Calculated Debye temperature and effective hole mass for crystals that contain copper

For 13 crystals that contain copper, the Debye temperature and effective hole mass were calculated with PBE using the unnamed code, and the results are collected in the table below.

| crystal | elastic Debye temperature (K) | hole mass (mₑ) |
|---|---|---|
| Li2CuMo2O8 (P-1) | 412 | 2.624 |
| GaCuSeS (P-4) | 310 | 0.181 |
| AlCuSe2 (I-42d) | 295 | 0.334 |
| NbCu3SeS3 (R3m) | 281 | 0.762 |
| LiIn2CuS4 (I-4) | 272 | 0.469 |
| GaCd2CuS4 (I-42m) | 272 | 0.382 |
| NbCu3Se3S (R3m) | 250 | 0.647 |
| BaCuAgO2 (C2/c) | 221 | 0.906 |
| Cu3AgO2 (R-3m) | 173 | 0.578 |
| InCu7O4 (C2/m) | 163 | 1.462 |
| Cu3AgSO (R3m) | 161 | 0.671 |
| Cu4SO (P-43m) | 123 | 0.440 |
| CuAg3SO (R3m) | 82 | 0.473 |

- For this set of crystals, the effective hole mass neither rises nor falls consistently with the Debye temperature.
- Averaged over the 4 crystals that contain silver, the Debye temperature is 159 K. The remaining crystals average 264 K.
- Li2CuMo2O8 has the highest Debye temperature in the table, at 412 K, whereas the lowest Debye temperature belongs to CuAg3SO, at 82 K.

Whether all of these crystals can be made is not something this type of calculation can answer, and some exist only on paper.